For 17 crystals of space group P-3m1, the formation energy, density and mean nearest-neighbour distance were obtained from rev-vdW-DF2 calculations in CP2K 2026.2 and are collected in the following table. The mean atomic mass was obtained from the formula and not from the calculations.

| crystal | mean atomic mass (u) | formation energy (eV/atom) | density (g/cm³) | mean nearest-neighbour distance (Å) |
|---|---|---|---|---|
| Ga2Ge2Te5 | 103 | -0.16 | 6.062 | 2.8738 |
| Cd3Pd2 | 110 | -0.27 | 9.088 | 2.7650 |
| PtSn2Se2S4 | 80 | -0.38 | 5.882 | 2.5861 |
| WSnS4 | 72 | -0.43 | 5.881 | 2.5236 |
| W2Se3S | 106 | -0.65 | 8.734 | 2.5086 |
| Al3Pd2 | 59 | -0.74 | 6.025 | 2.5472 |
| Hf3Ti3Al2C4 | 65 | -0.87 | 7.729 | 2.2993 |
| HfTa2C3 | 96 | -0.93 | 13.942 | 2.2431 |
| WMoS4 | 68 | -1.01 | 6.238 | 2.4210 |
| Ba2Bi2Se5 | 121 | -1.11 | 6.124 | 3.1099 |
| Ca2Bi2Se5 | 99 | -1.14 | 5.815 | 2.9343 |
| Sr2Bi2Se5 | 110 | -1.15 | 6.006 | 3.0218 |
| TiSeS | 53 | -1.21 | 4.294 | 2.5111 |
| Zr2SiN3 | 42 | -1.25 | 6.560 | 2.1054 |
| ZrNb2N3 | 53 | -1.46 | 7.850 | 2.2328 |
| ZrTi2S6 | 42 | -1.61 | 3.531 | 2.4711 |
| Zr2HfN3 | 67 | -2.07 | 9.436 | 2.2564 |

A tendency for the mean nearest-neighbour distance to be larger in crystals whose mean atomic mass is higher can be seen in the table. An exception is found for HfTa2C3 and Al3Pd2. The mean atomic mass of HfTa2C3 is higher (96 u against 59 u), yet its mean nearest-neighbour distance is smaller (2.2431 Å against 2.5472 Å).